### Fermi velocities in crystals of three elements, calculated values

The table lists the Fermi velocities of 10 crystals of three elements, calculated with WC in SIESTA 5.4.2. The crystal structures were relaxed with PBE beforehand. Mean atomic masses come from the chemical formulas, not from the calculations.

\begin{tabular}{lrr}
\hline
crystal & mean atomic mass (u) & mean Fermi velocity (×10⁵ m/s) \\
\hline
NbWMo2 (Cmm2) & 117 & 6.9 \\
TaNbCo2 (P4/mmm) & 98 & 2.6 \\
CoNi2Pt (Pmmm) & 93 & 2.6 \\
MnNiTe2 (P-3m1) & 92 & 4.5 \\
MnNi2Pt (Pmmm) & 92 & 2.3 \\
Fe2NiPt (P2/m) & 91 & 3.1 \\
TaNbC2 (P-6m2) & 74 & 6.2 \\
AlNiCu (Imm2) & 50 & 6.2 \\
Al2CoCu (R3m) & 44 & 3.1 \\
NbVN2 (P3m1) & 43 & 2.7 \\
\hline
\end{tabular}

Across these crystals, the mean atomic mass gives no clear guide to the Fermi velocity. The mean atomic mass hardly separates CoNi2Pt from MnNiTe2 (93 u against 92 u), while the Fermi velocity does (2.6 ×10⁵ m/s against 4.5 ×10⁵ m/s).